Listed here are 10 crystals that contain magnesium with their band gap and formation energy, calculated with PBEsol in VASP 6.6.1. Unlike the other columns, the mean atomic mass comes from the formula, not from the calculations.

```
crystal     structure  band gap (eV)  mean atomic mass (u)  formation energy (eV/atom)
MgTaVO6            Cm           2.41                  39.1                     -2.6846
MgZnSiGeO6         R3           3.58                  28.6                     -2.2739
MgSc4ZnS8       F-43m           0.87                  37.6                     -1.7217
MgZnCd2O4        Pmma           0.00                  47.3                     -1.4682
Mg3P2           P-3m1           1.11                  27.0                     -0.6480
KMg4As2P       P4/mmm           1.06                  39.6                     -0.6210
MgSc2Ga2       P4/mbm           0.00                  50.7                     -0.5452
Mg2WB6         P6/mmm           0.00                  33.0                     -0.2195
Mg3Ge          P6_3/m           0.00                  36.4                     -0.0932
CaMg14Ta        P-6m2           0.00                  35.1                      0.1264
```

The formation energy ranges from -2.6846 eV/atom for MgTaVO6 to 0.1264 eV/atom for CaMg14Ta. Crystals with a higher formation energy mostly have a smaller band gap. Mg3P2 and MgSc4ZnS8 go against this tendency. The formation energy of Mg3P2 is higher (-0.6480 eV/atom against -1.7217 eV/atom), yet its band gap is larger (1.11 eV against 0.87 eV). A second deviation occurs for KMg4As2P and MgZnCd2O4. Although the formation energy of KMg4As2P is higher (-0.6210 eV/atom against -1.4682 eV/atom), its band gap is larger (1.06 eV against 0.00 eV). The mean formation energy is -2.1422 eV/atom over the 3 crystals that contain oxygen and -0.5317 eV/atom over the remaining ones.

The band gaps here come from PBEsol, which usually gives values smaller than measured ones.